Table: density of states near the Fermi level and maximum atomic spin moment, crystals that contain chlorine

For each of 13 crystals that contain chlorine, the density of states near the Fermi level and maximum atomic spin moment were calculated with PBE, using Quantum ESPRESSO 7.5, and are entered in the table.

| crystal | structure | DOS within 0.2 eV of the Fermi level (states/eV per atom) | max. spin moment of an atom (μB) |
|---|---|---|---|
| Cs2RhI3Cl3 | R3m | 1.0 | 0.375 |
| Cs2IrI3Cl3 | R3m | 0.8 | 0.498 |
| Ni4HCl | P2/m | 1.2 | 0.536 |
| CuClF | half-Heusler | 1.4 | 0.566 |
| TiHClO | Pmm2 | 0.3 | 0.947 |
| Cs2MoCl6 | Fm-3m | 0.8 | 1.345 |
| VClF2 | P4/mmm | 0.9 | 1.506 |
| Mn2NCl | R-3m | 0.6 | 2.549 |
| FeCoCl2F2 | Cmmm | 0.6 | 3.399 |
| FeNiCl4 | Cmmm | 0.8 | 3.463 |
| K2MnAuCl6 | P-3m1 | 0.5 | 3.905 |
| Rb2MnAuCl6 | P-3m1 | 0.5 | 4.011 |
| Cs2MnAuCl6 | P-3m1 | 0.5 | 4.048 |

In crystals whose maximum atomic spin moment is larger, the density of states near the Fermi level is mostly lower. The trend fails for FeNiCl4 and TiHClO. Although the maximum atomic spin moment of FeNiCl4 is larger (3.463 μB, against 0.947 μB), its density of states near the Fermi level is higher, at 0.8 states/eV per atom against 0.3 states/eV per atom. Averaged over the 3 crystals that contain gold, the maximum atomic spin moment is 3.988 μB. The remaining crystals average 1.518 μB. The maximum atomic spin moment goes up steadily as one element is swapped for the next down its group (K2MnAuCl6 3.905 μB, Rb2MnAuCl6 4.011 μB, Cs2MnAuCl6 4.048 μB). Range of maximum atomic spin moment: from 0.375 μB for Cs2RhI3Cl3 up to 4.048 μB for Cs2MnAuCl6.